The table covers 15 point defects in crystals that contain sulfur. Its columns give the defect formation energy and gap between filled and empty levels, as calculated with PBE+D3(BJ) in GPAW.

| crystal | crystal structure | defect | defect formation energy (eV) | gap between filled and empty levels (eV) |
|---|---|---|---|---|
| BiSI | Pnma | I-on-Bi antisite, cell of 24 atoms | 2.546 | 0.949 |
| TiS3 | P2_1/m | S vacancy (site 3 of 3), −1% biaxial strain in the (001) plane, cell of 31 atoms | -0.945 | 0.064 |
| WMoS4 | P-6m2 | S interstitial, −3% biaxial strain in the (0001) plane, cell of 25 atoms | 3.179 | 0.649 |
| HfSnSe2S2 | Pm | Hf interstitial, cell of 25 atoms | -3.015 | 0.000 |
| Sn2SeS3 | P-3m1 | Se-on-Sn antisite (next to 4 S and 2 Se), cell of 36 atoms | 1.930 | 1.041 |
| SnS2 | CdI2 type | S-on-Sn antisite, −2.4% biaxial strain in the (0001) plane, cell of 27 atoms | 3.368 | 1.350 |
| W2SeS3 | P3m1 | O interstitial, cell of 37 atoms | 0.915 | 0.323 |
| SnSeS | P3m1 | Sn interstitial, +0.8% biaxial strain in the (0001) plane, cell of 28 atoms | 0.724 | 0.000 |
| Ga4Se3S | P3m1 | S-on-Se antisite (site 2 of 3), cell of 32 atoms | -0.331 | 0.919 |
| Al2SeS | P-6m2 | Se vacancy, cell of 31 atoms | 3.050 | 0.825 |
| WMoTe2S2 | P3m1 | Mo vacancy (next to 3 S and 3 Te), cell of 35 atoms | 3.948 | 0.000 |
| WMo3S8 | P-6m2 | W vacancy, cell of 47 atoms | 6.436 | 0.000 |
| WMoTeS3 | P3m1 | W vacancy (next to 6 S), cell of 35 atoms | 5.722 | 0.088 |
| WMoSe2S2 | Pm | W-on-Mo antisite (next to 1 S and 5 Se), cell of 24 atoms | 0.313 | 0.782 |
| Mo2TeSeS2 | P3m1 | Se-on-S antisite (site 1 of 2), −3% biaxial strain in the (0001) plane, cell of 24 atoms | 0.574 | 0.525 |

The defect formation energy ranges from -3.015 eV for the Hf interstitial in HfSnSe2S2 to 6.436 eV for the W vacancy in WMo3S8. Knowing the defect formation energy of a crystal in this table says little about its gap between filled and empty levels. The mean defect formation energy is 0.520 eV for the 8 crystals that contain selenium. It is 3.465 eV for the rest.

Each defect is neutral. Its energy is given for atoms exchanged with the pure elements.